### Calculated formation energy, band gap and mean nearest-neighbour distance of crystals that contain yttrium

The table lists the formation energy, band gap and mean nearest-neighbour distance of 8 crystals that contain yttrium, as calculated with PBE in VASP. The column of mean atomic masses is taken from the formulas and does not stem from the calculations.

```
crystal,structure,formation energy (eV/atom),band gap (eV),mean nearest-neighbour distance (Å),mean atomic mass (u)
Y2ZnHg,Heusler,-0.432,0.00,3.17,110.9
YSc2Sb3,Immm,-0.999,0.00,2.96,90.7
Y2AgGe2,P4/mbm,-0.733,0.00,2.76,86.2
Y2InN3,C2/c,-1.043,1.17,2.41,55.8
LaY3O6,Pm,-3.504,3.99,2.28,50.2
YSc2AlN4,Cmme,-1.493,0.40,2.21,32.7
Y5Al3O12,P-1,-3.326,5.19,2.00,35.9
YAlGa2N4,P-42m,-0.796,1.37,1.99,38.9
```

Of all entries, the mean nearest-neighbour distance is largest for Y2ZnHg (3.17 Å) and smallest for YAlGa2N4 (1.99 Å). The mean nearest-neighbour distance is mostly larger where the mean atomic mass is higher. An exception is formed by YAlGa2N4 and YSc2AlN4: the mean atomic mass of YAlGa2N4 (38.9 u) is higher than that of YSc2AlN4 (32.7 u), yet its mean nearest-neighbour distance (1.99 Å) is smaller than that of YSc2AlN4 (2.21 Å).